**Change in volume per atom, distance to the site's neighbours and maximum gap near the Fermi level for a set of point defects in crystals that contain tellurium**

This table holds 8 point defects in crystals that contain tellurium. Each row gives the change in volume per atom, distance to the site's neighbours and maximum gap near the Fermi level, calculated with r2SCAN+rVV10 in VASP 6.6.1.

```
crystal      crystal structure                      defect  change in volume (%)  mean distance to neighbours (Å)  max. gap near the Fermi level (eV)
GeSb2Te4                   R3m  Lu-doped, cell of 28 atoms                   0.4                           3.0202                               0.331
WMoTeSe3                  P3m1  Ta-doped, cell of 24 atoms                   0.4                           2.5737                               0.631
W3MoTe8                   Imm2                    12.5% Bi                   0.4                           2.8852                               0.295
Mg2ZnCd3Te6               C222                    16.7% Sb                  -0.4                           2.7416                               1.551
WTe2                  P6_3/mmc  Cr-doped, cell of 24 atoms                  -0.6                           2.6520                               0.678
Sc2Ge2Te5                P-3m1  Sb-doped, cell of 36 atoms                  -0.8                           2.8603                               0.574
GeBi2Te4                  R-3m                      25% Hg                  -2.1                           3.2139                               0.470
Ge2Bi2Te5                P-3m1   P-doped, cell of 36 atoms                  -2.3                           2.8475                               0.772
```

Mg2ZnCd3Te6 with 16.7% Sb has the largest maximum gap near the Fermi level in the table, at 1.551 eV. W3MoTe8 with 12.5% Bi has the smallest, at 0.295 eV. Crystals with a larger distance to the site's neighbours mostly have a smaller maximum gap near the Fermi level. Ta-doped WMoTeSe3 has a distance to the site's neighbours of 2.5737 Å and a maximum gap near the Fermi level of 0.631 eV. Mg2ZnCd3Te6 with 16.7% Sb has a larger distance to the site's neighbours, 2.7416 Å. Its maximum gap near the Fermi level, 1.551 eV, is nonetheless larger. This pair goes against the trend.